# Computed lattice parameter a and elastic constant C13 for crystals of space group P4/mmm that contain hydrogen

We report here the lattice parameter a and elastic constant C13 of 6 crystals of space group P4/mmm that contain hydrogen, as calculated at the PET-OMat-S+D3(BJ) level in UPET 0.3.1.

| crystal | a (Å) | C13 (GPa) |
|---|---|---|
| Rb5PH2 | 5.5857 | 0.21 |
| K5PH2 | 5.2988 | 0.62 |
| K3HI2 | 4.7566 | 1.42 |
| Na5PH2 | 4.5774 | 2.63 |
| Na3HI2 | 4.2720 | 1.26 |
| Li5PH2 | 3.8407 | 3.10 |

Values of the lattice parameter a range from 3.8407 Å for Li5PH2 to 5.5857 Å for Rb5PH2. Crystals with a larger lattice parameter a generally have a lower elastic constant C13. This tendency is not without exceptions. K3HI2 has a larger lattice parameter a than Na3HI2 (4.7566 Å against 4.2720 Å), yet its elastic constant C13 is higher (1.42 GPa against 1.26 GPa).